Table of work function and density of states near the Fermi level for films that contain titanium

We calculate the work function and density of states near the Fermi level of 10 films that contain titanium with RPBE, using SIESTA, and collect the results in the table below. A separate PBE relaxation fixed the crystal structures before this step.

| crystal | crystal structure | film | work function (eV) | DOS within 0.2 eV of the Fermi level (states/eV per atom) |
|---|---|---|---|---|
| TiN(001) | rock salt | 10.6 Å | 2.58 | 0.4 |
| HfTiSi4(110) | F222 | 4.3 Å | 3.26 | 0.5 |
| TiNiSi4(11-20) | R-3m | 3.7 Å | 3.99 | 0.5 |
| TiNb3N4(11-20) | P-6m2 | 7.4 Å | 3.46 | 0.5 |
| ZrTiSi2(010) | Pmc2_1 | 15.5 Å | 3.32 | 0.6 |
| HfTiSi2(010) | – | 10 Å, Hf at the surface | 3.55 | 0.7 |
| Ti2Mo2CN(100) | I-4m2 | 4.2 Å | 3.35 | 0.8 |
| TiMoC(11-20) | P3m1 | 6.0 Å | 2.89 | 0.9 |
| TiCo2Hg(110) | Heusler | 8.6 Å | 3.57 | 1.0 |
| Ti2Zn(110) | I4/mmm | 4.3 Å | 3.12 | 1.9 |

In this table the work function does not follow the density of states near the Fermi level in any clear way. The work function ranges from 2.58 eV for TiN(001) up to 3.99 eV for TiNiSi4(11-20).